## Calculated densities of states near the Fermi level of crystals of space group P2_1/m

Using PBEsol calculations run in SIESTA, the densities of states near the Fermi level were determined for 12 crystals of space group P2_1/m. The results are shown below. The column for the mean atomic mass requires no calculation, as its values are determined by the chemical formula alone.

<table>
<tr><th>crystal</th><th>mean atomic mass (u)</th><th>DOS within 0.2 eV of the Fermi level (states/eV per atom)</th></tr>
<tr><td>MoGeS3</td><td>52.95</td><td>0.17</td></tr>
<tr><td>AlCu</td><td>45.26</td><td>0.20</td></tr>
<tr><td>Pt2SiGe</td><td>122.72</td><td>0.24</td></tr>
<tr><td>CuAg2Sn</td><td>99.50</td><td>0.25</td></tr>
<tr><td>TiMoS3</td><td>48.00</td><td>0.34</td></tr>
<tr><td>NiRuSiGe</td><td>65.12</td><td>0.36</td></tr>
<tr><td>NiPtSiGe</td><td>88.62</td><td>0.37</td></tr>
<tr><td>NiPdSiGe</td><td>66.46</td><td>0.37</td></tr>
<tr><td>CoNiB2</td><td>34.81</td><td>0.47</td></tr>
<tr><td>FeCoB2</td><td>34.10</td><td>0.48</td></tr>
<tr><td>WMo</td><td>139.90</td><td>0.51</td></tr>
<tr><td>Ni3Pd</td><td>70.62</td><td>1.64</td></tr>
</table>

The density of states near the Fermi level ranges from 0.17 states/eV per atom for MoGeS3 to 1.64 states/eV per atom for Ni3Pd. No clear relation between the density of states near the Fermi level and the mean atomic mass is apparent in this table.